For 16 crystals of four elements I calculated the densities of states near the Fermi level with PW91, running the calculations in GPAW. The results are in the table that follows. Before these calculations, I relaxed the crystal structures with PBE. Unlike the other columns, the mean atomic mass follows from the formula alone.

| crystal | mean atomic mass (u) | DOS within 0.2 eV of the Fermi level (states/eV per atom) |
|---|---|---|
| In2CdGeO6 (P-6m2) | 51.07 | 0.086 |
| Ba2TaBiO6 (P4/mmm) | 76.06 | 0.090 |
| Pt3RuSi3Ge (Pm) | 105.40 | 0.218 |
| Ni3PtSi3Ge (Pm) | 66.01 | 0.311 |
| Au2PtSnO4 (P-3m1) | 96.47 | 0.328 |
| HfTiSi2Ge2 (C2) | 71.30 | 0.353 |
| Au2SnPbO4 (P-3m1) | 97.98 | 0.365 |
| Zr2Ti2Si3Ge (Pm) | 54.38 | 0.366 |
| La2AlBiO6 (P4/mmm) | 60.98 | 0.366 |
| Li2NbOsO6 (R3) | 39.30 | 0.388 |
| ZrMoCS (P-6m2) | 57.81 | 0.511 |
| MoGeCS (P-6m2) | 53.16 | 0.545 |
| Mn2CoCuGe2 (P-6m2) | 62.94 | 0.714 |
| BaV2PbSe6 (P-6m2) | 92.02 | 0.780 |
| ZrTiCoSi2 (I-4m2) | 50.84 | 0.877 |
| Co2NiPdPt2 (C2/m) | 112.19 | 1.088 |

As far as this table goes, the density of states near the Fermi level does not follow the mean atomic mass in any recognisable way.